Calculations with PBEsol in SIESTA give the maximum atomic spin moment and gap between filled and empty levels listed below for 6 antimony-doped crystals that contain oxygen. The crystal structures had been relaxed with PBE before these calculations.

| crystal | crystal structure | defect | max. spin moment of an atom (μB) | gap between filled and empty levels (eV) |
|---|---|---|---|---|
| ZrHfGe2O8 | I-4 | Sb-doped, cell of 24 atoms | 0.244 | 0.00 |
| TiSe2O6 | P2_1/c | Sb-doped, cell of 36 atoms | 0.207 | 0.09 |
| ZrTi2Pb3O9 | Cmm2 | Sb-doped, cell of 30 atoms | 0.259 | 0.04 |
| Mn2CrO6 | – | Sb-doped, sheet, cell of 36 atoms | 2.881 | 0.00 |
| Mg2GeSnO6 | R3 | Sb-doped, cell of 40 atoms | 0.227 | 0.00 |
| ZrTiO4 | I-4m2 | Sb-doped, cell of 30 atoms | 0.196 | 0.11 |

In most cases, the crystals with a larger maximum atomic spin moment are those with a smaller gap between filled and empty levels. The tendency does not hold for every pair. For Sb-doped ZrTi2Pb3O9, the maximum atomic spin moment is larger than for Sb-doped Mg2GeSnO6 (0.259 μB and 0.227 μB), but the gap between filled and empty levels is larger (0.04 eV and 0.00 eV). Averaged over the 3 crystals that contain titanium, the gap between filled and empty levels is 0.08 eV. For the remaining crystals the mean is 0.00 eV.